**Data on films that contain oxygen: minimum direct gap and surface energy**

The values in this table are calculated minimum direct gap and surface energy for 9 films that contain oxygen, obtained with LDA as implemented in Quantum ESPRESSO 7.5.

| crystal | crystal structure | film | minimum direct gap (eV) | surface energy (J/m²) |
|---|---|---|---|---|
| RbScO2(11-20) | R-3m | 4.8 Å | 2.09 | 1.2 |
| RbLiO(11-20) | P6_3/mmc | 3.4 Å | 0.96 | 0.4 |
| CaHfO2F2(11-20) | R3m | 3.7 Å | 4.71 | 0.8 |
| ZrHfO4(100) | Pmmn | 7.1 Å | 3.53 | 1.4 |
| HfTiO4(100) | I-4m2 | 5.8 Å | 2.82 | 1.1 |
| MgZnO2(110) | P4/mmm | 10.5 Å | 2.90 | 1.0 |
| Li2HfO3(100) | C2/m | 18.7 Å | 4.65 | 0.7 |
| SiGeN2O(010) | Cc | 11.2 Å | 2.46 | 2.1 |
| MgGaInO4(11-20) | R3m | 6.6 Å | 1.97 | 1.4 |

The surface energy is highest for SiGeN2O(010) (2.1 J/m²) and lowest for RbLiO(11-20) (0.4 J/m²). Sorting the crystals by surface energy reveals no clear pattern in the minimum direct gap.